Each row of the table corresponds to one of 11 oxygen vacancies and gives its gap between filled and empty levels and outward shift of the neighbours. The values were calculated with PBEsol using the unnamed code.

```
crystal    crystal structure                                      defect  gap between filled and empty levels (eV)  mean outward shift of neighbours (Å)
SiO2                    Ima2   O vacancy (site 2 of 3), cell of 35 atoms                                     5.723                                 -0.30
Al3GaO6                   Cm   O vacancy (site 6 of 6), cell of 29 atoms                                     2.585                                 -0.05
ZnH2O2                     –          O vacancy, sheet, cell of 34 atoms                                     2.276                                 -1.12
CdO                 P4_2/mnm                 O vacancy, cell of 31 atoms                                     1.034                                 -0.23
TaNbAl2O8                 Cm   O vacancy (site 8 of 8), cell of 35 atoms                                     0.924                                  0.02
ThSeO                 P4/nmm                 O vacancy, cell of 23 atoms                                     0.377                                  0.05
Ba2ZrHfO6             P4/mmm  O vacancy (next to 2 Hf), cell of 29 atoms                                     0.093                                  0.01
ZrHfTi2O8                 Cm   O vacancy (site 2 of 8), cell of 35 atoms                                     0.078                                  0.01
LaFeBi2O6                 R3   O vacancy (4-fold site), cell of 29 atoms                                     0.000                                 -0.04
CaTiO3      cubic perovskite                 O vacancy, cell of 39 atoms                                     0.000                                  0.05
TaNbO5                    Pm  O vacancy (next to 2 Ta), cell of 27 atoms                                     0.000                                  0.07
```

As a rule, though not without exceptions, the crystals whose outward shift of the neighbours is larger are those whose gap between filled and empty levels is smaller. An example that runs the other way is the O vacancy in ThSeO, whose outward shift of the neighbours of 0.05 Å is larger than the -0.04 Å of the O vacancy in LaFeBi2O6, while its gap between filled and empty levels, 0.377 eV, is larger than the 0.000 eV found for the O vacancy in LaFeBi2O6. Among the crystals listed, the largest outward shift of the neighbours belongs to the O vacancy in TaNbO5 (0.07 Å) and the smallest outward shift of the neighbours to the O vacancy in ZnH2O2 (-1.12 Å).